Calculated defect formation energy, maximum shift of a host atom and outward shift of the neighbours of tellurium vacancies in crystals that contain tellurium

In the table that follows, 12 tellurium vacancies in crystals that contain tellurium are listed together with their defect formation energy, maximum shift of a host atom and outward shift of the neighbours, as calculated with PBEsol in the unnamed code.

| crystal | crystal structure | defect | defect formation energy (eV) | max. shift of a host atom (Å) | mean outward shift of neighbours (Å) |
|---|---|---|---|---|---|
| LuTe2 | P4/nmm | Te vacancy (5-fold site), cell of 23 atoms | 3.31 | 0.183 | 0.16 |
| TiTeS | – | Te vacancy, sheet, cell of 35 atoms | 1.60 | 0.321 | 0.30 |
| ZnBe2Cd3Te6 | P1 | Te vacancy (site 4 of 6), cell of 35 atoms | 2.91 | 1.339 | -0.02 |
| WTe2 | – | Te vacancy, sheet, cell of 35 atoms | 2.44 | 0.288 | -0.15 |
| MgZnCdTe3 | P3m1 | Te vacancy (next to 4 Mg), cell of 47 atoms | 3.27 | 0.565 | -0.37 |
| ScSbTe2Se | R3m | Te vacancy (next to 3 Sc), −1% biaxial strain in the (0001) plane, cell of 34 atoms | 2.63 | 0.275 | 0.27 |
| InTlTe5 | I-4 | Te vacancy (4-fold site), cell of 27 atoms | 1.60 | 0.234 | -0.23 |
| Pt2TeSe2S | Cm | Te vacancy, cell of 35 atoms | 1.90 | 0.122 | -0.02 |
| BaTe | CsCl type | Te vacancy, cell of 31 atoms | -0.16 | 0.216 | 0.18 |
| MnCdTe2 | Cm | Te vacancy (next to 3 Cd and 1 Mn), cell of 31 atoms | 2.39 | 0.957 | -0.41 |
| In2CuAgTe2Se2 | C2 | Te vacancy, cell of 31 atoms | 1.84 | 1.042 | -0.38 |
| Pb4TeS3 | Amm2 | Te vacancy, cell of 31 atoms | 1.75 | 0.221 | -0.17 |

Of all entries, the defect formation energy of the Te vacancy in LuTe2 is the highest, with 3.31 eV. The defect formation energy of the Te vacancy in BaTe is the lowest, with -0.16 eV. Within this set of crystals, the maximum shift of a host atom shows no evident dependence on the defect formation energy.

In each case the defect is neutral, and the energy is calculated for atoms exchanged with the pure elements.